The following table gives calculated shear modulus, formation energy and longitudinal speed of sound for 10 crystals that contain cobalt. The calculations used MACE-MPA-0 and were carried out in MACE.

```
crystal       structure  shear modulus (GPa)  formation energy (eV/atom)  longitudinal speed of sound (km/s)
Y2MnCo2Ni          Pmma                 36.1                      -0.186                                4.54
Al4CoPd4             Cm                 49.4                      -0.672                                5.12
Co2Cu3Ag             Pm                 49.5                       0.213                                4.70
Co5Ru2Si2Ge2       P3m1                 51.8                      -0.183                                5.57
HfAlCoRh           P4mm                 53.7                      -0.734                                4.93
V2CoNiSi8          C2/m                 59.7                      -0.264                                6.61
CrCoAs2          Pmc2_1                 68.1                      -0.207                                5.18
AlCoRu             I4mm                 79.5                      -0.275                                5.59
MnCoSiGe           P2_1                 97.5                      -0.324                                6.14
CoNiMo6B6          C2/m                176.6                      -0.506                                8.27
```

Of the crystals listed, CoNiMo6B6 has the highest longitudinal speed of sound (8.27 km/s) and Y2MnCo2Ni has the lowest longitudinal speed of sound (4.54 km/s). In most rows, a higher longitudinal speed of sound is paired with a higher shear modulus. Treat this as a tendency, not a rule. When V2CoNiSi8 and AlCoRu are compared, the tendency is reversed: V2CoNiSi8 has the higher longitudinal speed of sound, 6.61 km/s against 5.59 km/s, yet its shear modulus is lower, 59.7 GPa against 79.5 GPa.